# Calculated values of density of states near the Fermi level and volume per atom for crystals with the half-Heusler structure

For 8 crystals with the half-Heusler structure, the density of states near the Fermi level and volume per atom were calculated with TM using VASP 6.6.1. The results are given in the table below.

| crystal | DOS within 0.2 eV of the Fermi level (states/eV per atom) | volume per atom (Å³) |
|---|---|---|
| PtRhSi | 0.32 | 14.7 |
| PdPtSi | 0.47 | 15.2 |
| PtSiGe | 0.40 | 16.5 |
| InNiSn | 0.34 | 19.1 |
| InNiSb | 0.36 | 19.5 |
| LiMgSb | 0.19 | 20.5 |
| InNiBi | 0.41 | 21.1 |
| MgInSb | 0.36 | 28.3 |

The volume per atom ranged from 14.7 Å³ for PtRhSi to 28.3 Å³ for MgInSb. A comparison of the volume per atom with the density of states near the Fermi level revealed no systematic connection for these crystals. For the 3 crystals that contain silicon, the volume per atom averaged 15.5 Å³. The other crystals averaged 21.7 Å³.